For 7 crystals of three elements, the band gaps were calculated with SCAN0. The calculations were done in VASP. The table shows the results. A relaxation with r2SCAN was done first. The calculations here use the resulting structures. The mean atomic mass column was not calculated. It comes from the formula of each crystal.

```
crystal           mean atomic mass (u)  band gap (eV)
AlInAs2 (P3m1)                      73           2.14
GaAlAs2 (P3m1)                      62           2.36
Al2InAs3 (P3m1)                     66           2.46
NaInO2 (I-42d)                      42           3.81
ZnGeO3 (R3c)                        37           4.76
TiGeO4 (Pmc2_1)                     31           5.63
Na2BrCl (P4/nmm)                    40           6.87
```

The band gap and the mean atomic mass seem to move in opposite directions. There may be exceptions to this. The trend does not hold for Al2InAs3 and GaAlAs2. Al2InAs3 has a band gap of 2.46 eV, while GaAlAs2 has 2.36 eV. However, Al2InAs3 has a mean atomic mass of 66 u, which is higher than the 62 u of GaAlAs2. The band gap ranges from 2.14 eV for AlInAs2 to 6.87 eV for Na2BrCl. The 3 crystals that contain aluminium have a mean band gap of 2.32 eV. The other crystals have a mean band gap of 5.27 eV.